Each of the 13 films that contain bromine in the table was calculated with HSE06@PBE using GPAW 26.7.0, and the columns give their ionisation energy, band gap and electron affinity. The crystal structures used here had been relaxed beforehand with PBE.

| crystal | crystal structure | film | ionisation energy (eV) | band gap (eV) | electron affinity (eV) |
|---|---|---|---|---|---|
| RbAuBr3(010) | C2/m | 7.5 Å | 7.3 | 2.20 | 5.122 |
| Cs2PtI2Br4(110) | – | 8 Å, I at the surface | 6.4 | 1.81 | 4.560 |
| Ag2BrCl(11-20) | R-3m | 8.1 Å | 6.8 | 2.48 | 4.357 |
| Ag3BrCl2(100) | Immm | 8.0 Å | 6.9 | 2.56 | 4.336 |
| Si4Br(111) | – | 13 Å, H-capped, Br at the surface | 5.7 | 1.50 | 4.237 |
| BiSb2I2Br(100) | P2_1 | 8.7 Å | 5.8 | 1.82 | 3.985 |
| Mg2PBr(11-20) | R3m | 16.9 Å | 5.6 | 1.59 | 3.959 |
| CsPbBr3(100) | I4/mcm | 8.3 Å | 6.6 | 3.38 | 3.258 |
| PbSbBrO2(100) | I4mm | 3.9 Å | 6.4 | 3.52 | 2.915 |
| NaBr(001) | rock salt | 15.1 Å | 7.3 | 5.26 | 1.995 |
| Li5I3Br2(110) | – | 11 Å, Br at the surface | 5.9 | 4.11 | 1.801 |
| Li2BrCl(110) | P4/mmm | 21.4 Å | 7.7 | 6.49 | 1.247 |
| Cs3HBr2(11-20) | P-6m2 | 7.3 Å | 4.2 | 3.10 | 1.087 |

The largest band gap in the table belongs to Li2BrCl(110) (6.49 eV), the smallest to Si4Br(111) (1.50 eV). If the crystals are compared in pairs, the one with the larger band gap mostly has the smaller electron affinity. RbAuBr3(010) and Si4Br(111) go against this trend. RbAuBr3(010) has the larger band gap of the two (2.20 eV against 1.50 eV), yet its electron affinity, 5.122 eV, is larger than that of Si4Br(111), 4.237 eV. One more exception involves Ag2BrCl(11-20) and Mg2PBr(11-20). If we compare the two, the band gap of Ag2BrCl(11-20) is larger, 2.48 eV against 1.59 eV. Its electron affinity, however, is larger: 4.357 eV for Ag2BrCl(11-20) and 3.959 eV for Mg2PBr(11-20).